### Crystals of the CdI2 type that contain cobalt, calculated net spin moment per atom and lattice parameter c

Logged here are 14 crystals of the CdI2 type that contain cobalt with their net spin moment per atom and lattice parameter c, computed at the PBE level using VASP.

```json
[
  {"crystal": "FeCo2", "net moment per atom (μB)": 1.940, "c (Å)": 6.174},
  {"crystal": "Co2Rh", "net moment per atom (μB)": 1.366, "c (Å)": 6.246},
  {"crystal": "Co2Pd", "net moment per atom (μB)": 1.264, "c (Å)": 6.301},
  {"crystal": "Co2Ir", "net moment per atom (μB)": 1.197, "c (Å)": 6.238},
  {"crystal": "Co2Ag", "net moment per atom (μB)": 1.116, "c (Å)": 6.533},
  {"crystal": "Co2Cu", "net moment per atom (μB)": 1.079, "c (Å)": 6.214},
  {"crystal": "NbCo2", "net moment per atom (μB)": 0.914, "c (Å)": 6.480},
  {"crystal": "VCo2", "net moment per atom (μB)": 0.558, "c (Å)": 6.177},
  {"crystal": "CoIr2", "net moment per atom (μB)": 0.516, "c (Å)": 6.432},
  {"crystal": "CoCu2", "net moment per atom (μB)": 0.496, "c (Å)": 6.340},
  {"crystal": "CoRu2", "net moment per atom (μB)": 0.415, "c (Å)": 6.370},
  {"crystal": "Mg2Co", "net moment per atom (μB)": 0.409, "c (Å)": 6.829},
  {"crystal": "Al2Co", "net moment per atom (μB)": 0.169, "c (Å)": 6.116},
  {"crystal": "CoGe2", "net moment per atom (μB)": 0.133, "c (Å)": 5.609}
]
```

The net spin moment per atom is largest for FeCo2 (1.940 μB) and smallest for CoGe2 (0.133 μB). No obvious pattern links the lattice parameter c of these crystals to their net spin moment per atom. Co2Pd and CoCu2 have almost the same lattice parameter c (6.301 Å and 6.340 Å), yet their values of net spin moment per atom differ clearly: 1.264 μB against 0.496 μB.